Computed minimum direct gaps of crystals that contain sulfur

Calculated values of minimum direct gaps follow for 6 crystals that contain sulfur. Method: PBEsol. Program: GPAW. The input structures had already been relaxed using LDA. Mean atomic mass comes from the chemical formula, not from the calculations.

```
crystal,structure,mean atomic mass (u),minimum direct gap (eV)
Cs2ZnS2,Ibam,79.1,3.0
HfSnS3,Pnma,78.7,0.7
ZrSnPb2S2O4,I4/m,75.2,1.0
ZrSnS4,Imma,56.4,0.3
AlInS3,P6_3/mmc,47.6,1.2
FeS2,Pnnm,40.0,1.3
```

Knowing the mean atomic mass of a crystal in this table does not help predict its minimum direct gap. For crystals that contain tin (3 of them), the average minimum direct gap is 0.7 eV. For the others it is 1.8 eV.